Calculated Poisson's ratio, shear modulus, mean nearest-neighbour distance and Debye temperature of crystals of space group Pm that contain germanium

Calculated values of Poisson's ratio, shear modulus, mean nearest-neighbour distance and Debye temperature for 11 crystals of space group Pm that contain germanium are collected in the table. The calculations used PET-MAD-S 1.6 in UPET 0.3.1.

| crystal | Poisson's ratio | shear modulus (GPa) | mean nearest-neighbour distance (Å) | elastic Debye temperature (K) |
|---|---|---|---|---|
| ZrHfTi2Si2Ge2 | 0.239 | 80 | 2.573 | 434.2 |
| Si5Ge7 | 0.244 | 46 | 2.391 | 393.9 |
| Si2Ge4SnPb | 0.275 | 30 | 2.477 | 265.9 |
| Si6Ge3Sn7 | 0.276 | 30 | 2.532 | 277.7 |
| Ge2SnN4 | 0.298 | 58 | 1.876 | 450.9 |
| K6Au2Si5Ge3 | 0.299 | 11 | 2.772 | 190.0 |
| Pd4Si3Ge | 0.311 | 60 | 2.453 | 370.0 |
| TiSi4GeN8 | 0.319 | 85 | 1.749 | 720.0 |
| Si2Ge9C5 | 0.325 | 32 | 1.967 | 334.8 |
| Hf2Ge3SnN8 | 0.340 | 38 | 1.901 | 327.7 |
| HfSiGe3SnN8 | 0.346 | 48 | 1.847 | 403.0 |

At the top of the range, TiSi4GeN8 reaches a shear modulus of 85 GPa. At the bottom stands K6Au2Si5Ge3 with 11 GPa. On the whole, the crystals with a higher Debye temperature are also those with a higher shear modulus, with some exceptions. Against the trend, the shear modulus of HfSiGe3SnN8 (48 GPa) is lower than that of Pd4Si3Ge (60 GPa), even though the Debye temperature of HfSiGe3SnN8 is higher, 403.0 K against 370.0 K.